The table below lists 16 films that contain cobalt with their work function, density of states near the Fermi level and net spin moment per atom. All of these values come from PBEsol calculations run in VASP 6.6.1.

```
crystal            crystal structure                    film  work function (eV)  DOS within 0.2 eV of the Fermi level (states/eV per atom)  net moment per atom (μB)
Mn2Fe3Co5Ni5(010)                  –  9 Å, Mn at the surface                4.67                                                        1.2                       1.7
CoAg(10-10)                     R-3m                   4.6 Å                4.64                                                        1.4                       0.9
Co2Rh(10-10)                   P-3m1                   4.5 Å                5.03                                                        1.5                       1.3
CoCu4(100)                         –  7 Å, Cu at the surface                4.77                                                        0.9                       0.3
Fe3CoNiPt(110)                  P4mm                   7.5 Å                4.90                                                        1.0                       1.9
SrCo2As2(101)                 I4/mmm                  11.1 Å                4.31                                                        0.7                       0.0
BaCo2As2(101)                 I4/mmm                   3.7 Å                4.27                                                        1.0                       0.3
CoNi(11-20)                  WC type                   7.4 Å                4.55                                                        1.4                       1.2
Co3Ni2Ir(10-10)                P-3m1                   8.8 Å                4.88                                                        1.3                       1.1
MnCoB2(100)                   Pmn2_1                   6.0 Å                5.01                                                        0.5                       0.5
CoGe(110)                  CsCl type                   8.2 Å                4.69                                                        0.8                       0.1
Co2CuPt(110)                    Pmmm                   4.2 Å                5.26                                                        1.1                       1.0
CoCu2Ag(11-20)                  P3m1                   5.2 Å                4.44                                                        0.8                       0.4
MnCoAs(100)                     Pmm2                  12.4 Å                4.27                                                        0.8                       1.0
MnCo3(110)                    P4/mmm                   7.9 Å                4.90                                                        1.2                       2.1
CoRuSiGe(100)                   P2_1                   9.2 Å                4.40                                                        0.5                       0.0
```

As a rough pattern, crystals with a larger net spin moment per atom also tend to have a higher density of states near the Fermi level, though not every pair follows it. Not every pair fits. For Fe3CoNiPt(110) the net spin moment per atom is 1.9 μB and for CoAg(10-10) it is 0.9 μB, so Fe3CoNiPt(110) is ahead there. Its density of states near the Fermi level, however, is lower: 1.0 states/eV per atom for Fe3CoNiPt(110), 1.4 states/eV per atom for CoAg(10-10). If we split the table, the 4 crystals that contain nickel average 1.5 μB in net spin moment per atom, and the others average 0.7 μB.